Below you'll find the densities of states near the Fermi level of 9 crystals of three elements. Everything was calculated in VASP at the r2SCAN level. The mean atomic mass is fixed by the formula alone and isn't an output of the calculations.

| crystal | structure | mean atomic mass (u) | DOS within 0.2 eV of the Fermi level (states/eV per atom) |
|---|---|---|---|
| AuBiSe2 | R-3m | 141.0 | 0.20 |
| Cu4PdSn | C2 | 79.9 | 0.30 |
| YFeO3 | cubic perovskite | 38.5 | 0.34 |
| YRu2P2 | I4/mmm | 70.6 | 0.34 |
| SrPd2P2 | I4/mmm | 72.5 | 0.36 |
| GeSnC | P3m1 | 67.8 | 0.36 |
| V2FeMo | Heusler | 63.4 | 0.40 |
| Ru3SiGe4 | P3m1 | 77.7 | 0.70 |
| Ba3Al2In2 | Immm | 99.4 | 0.94 |

Of all the crystals listed, Ba3Al2In2 comes out with the highest density of states near the Fermi level, 0.94 states/eV per atom, while AuBiSe2 has the lowest, 0.20 states/eV per atom. As far as this table goes, mean atomic mass and density of states near the Fermi level look unrelated.